# Density and lattice parameter a in crystals of the CdI2 type, calculated values

The table lists density and lattice parameter a for 10 crystals of the CdI2 type. All values were calculated with MACE-MPA-0 in MACE.

<table>
<tr><th>crystal</th><th>density (g/cm³)</th><th>a (Å)</th></tr>
<tr><td>NiSi2</td><td>4.969</td><td>2.888</td></tr>
<tr><td>Ta2Ge</td><td>13.514</td><td>3.300</td></tr>
<tr><td>Ta2Si</td><td>12.763</td><td>3.261</td></tr>
<tr><td>Ta2C</td><td>14.978</td><td>3.128</td></tr>
<tr><td>GaSi2</td><td>4.340</td><td>2.775</td></tr>
<tr><td>ZnAl2</td><td>4.080</td><td>2.860</td></tr>
<tr><td>Ag2F</td><td>8.449</td><td>3.042</td></tr>
<tr><td>GaIn2</td><td>6.739</td><td>3.332</td></tr>
<tr><td>Ta2Nb</td><td>13.366</td><td>2.903</td></tr>
<tr><td>Al2Co</td><td>4.622</td><td>2.802</td></tr>
</table>

Lattice parameter a and density tend to rise together. Where the lattice parameter a is larger, the density is mostly higher. GaIn2 goes against this: its lattice parameter a is larger than that of Ta2C (3.332 Å against 3.128 Å), yet its density is lower (6.739 g/cm³ against 14.978 g/cm³).